Crystals of three elements: effective hole mass and effective electron mass

I calculated the effective hole mass and effective electron mass of 8 crystals of three elements with GLLB-SC in GPAW, and the table below lists the results. Geometries: relaxed earlier with PBEsol, then kept fixed for these calculations. I took the mean atomic mass from the formula, not from the calculations.

| crystal | hole mass (mₑ) | mean atomic mass (u) | electron mass (mₑ) |
|---|---|---|---|
| AlGaO3 (C2/m) | 5.2 | 28.9 | 0.385 |
| GaAlP2 (R3m) | 0.3 | 39.7 | 0.281 |
| Mg2SeS (P3m1) | 0.9 | 39.9 | 0.278 |
| Mg5Cd3S8 (P-4) | 0.7 | 44.7 | 0.290 |
| NaAgCl2 (P-3m1) | 1.4 | 50.4 | 0.470 |
| AlGa2As3 (I-4m2) | 0.2 | 65.2 | 0.081 |
| Zn2TeS (R3m) | 0.3 | 72.6 | 0.163 |
| GaAgSe2 (I-42d) | 0.2 | 83.9 | 0.085 |

The effective electron mass of NaAgCl2, 0.470 mₑ, is the largest effective electron mass here, while that of AlGa2As3, 0.081 mₑ, is the smallest effective electron mass. I see a tendency for the effective hole mass to be larger where the effective electron mass is larger. One exception is GaAlP2: its effective electron mass is larger than that of Mg2SeS (0.281 mₑ against 0.278 mₑ), yet its effective hole mass is smaller (0.3 mₑ against 0.9 mₑ).